Computed lattice thermal conductivity at 300 K, density and elastic constant C33 for crystals of space group P3m1

The table lists the lattice thermal conductivity at 300 K, density and elastic constant C33 of 15 crystals of space group P3m1, all calculated with PBEsol in VASP.

| crystal | lattice thermal conductivity at 300 K (W/(m K)) | density (g/cm³) | C33 (GPa) |
|---|---|---|---|
| MgCdTe2 | 4.59 | 4.810 | 62.84 |
| MgCd2Se3 | 4.94 | 4.886 | 78.77 |
| Cd2HgSe3 | 2.27 | 6.430 | 80.35 |
| Al3Ga2InSb6 | 12.49 | 4.927 | 105.36 |
| Zn3Te2S | 7.67 | 5.360 | 106.34 |
| MgZn3Se4 | 10.98 | 4.777 | 109.95 |
| GaAlSb2 | 25.32 | 4.881 | 112.16 |
| Al3Ga3Sb5As | 19.22 | 4.836 | 116.04 |
| Zn2CdS3 | 10.51 | 4.473 | 131.93 |
| ZnBeTeSe | 21.07 | 5.216 | 137.34 |
| Al3SbP2 | 25.40 | 3.163 | 142.91 |
| Al2GaSbP2 | 23.77 | 3.705 | 143.24 |
| Ga2InP3 | 36.97 | 4.407 | 158.09 |
| Al3Ga3AsP5 | 37.88 | 3.478 | 176.65 |
| AlGa2N3 | 128.18 | 5.215 | 406.95 |

AlGa2N3 has the highest elastic constant C33 in the table, 406.95 GPa, and MgCdTe2 the lowest, 62.84 GPa. As a rule, the crystals with the higher lattice thermal conductivity at 300 K also show the higher elastic constant C33. Compare Al3Ga2InSb6 with Zn2CdS3: the lattice thermal conductivity at 300 K of Al3Ga2InSb6, 12.49 W/(m K), exceeds that of Zn2CdS3, 10.51 W/(m K), yet the elastic constant C33 of Al3Ga2InSb6, 105.36 GPa, is lower than the 131.93 GPa of Zn2CdS3.